Results for crystals that contain rhodium: density of states near the Fermi level, density and Fermi velocity

Calculated density of states near the Fermi level, density and Fermi velocity for 6 crystals that contain rhodium are tabulated here. Method: r2SCAN-L, program: VASP.

<table>
<tr><th>crystal</th><th>DOS within 0.2 eV of the Fermi level (states/eV per atom)</th><th>density (g/cm³)</th><th>mean Fermi velocity (×10⁵ m/s)</th></tr>
<tr><td>NbRh3 (Cu3Au type)</td><td>0.59</td><td>11.33</td><td>5.0</td></tr>
<tr><td>AuRh3 (Cmmm)</td><td>1.74</td><td>14.01</td><td>3.0</td></tr>
<tr><td>TiRh (P4/mmm)</td><td>1.27</td><td>8.39</td><td>3.5</td></tr>
<tr><td>MnCoRhGe (F-43m)</td><td>0.27</td><td>9.28</td><td>6.2</td></tr>
<tr><td>Pt3Rh (Cu3Au type)</td><td>1.87</td><td>18.70</td><td>3.3</td></tr>
<tr><td>Pt3Rh (Cmmm)</td><td>1.94</td><td>18.69</td><td>3.1</td></tr>
</table>

The density and the density of states near the Fermi level tend to rise together, with some exceptions. Not every pair follows this. For NbRh3 the density is 11.33 g/cm³, for TiRh it is 8.39 g/cm³, yet the density of states near the Fermi level of NbRh3, at 0.59 states/eV per atom, is lower than the 1.27 states/eV per atom of TiRh. The density is highest for Pt3Rh (Cu3Au type) and lowest for TiRh, at 18.70 g/cm³ and 8.39 g/cm³.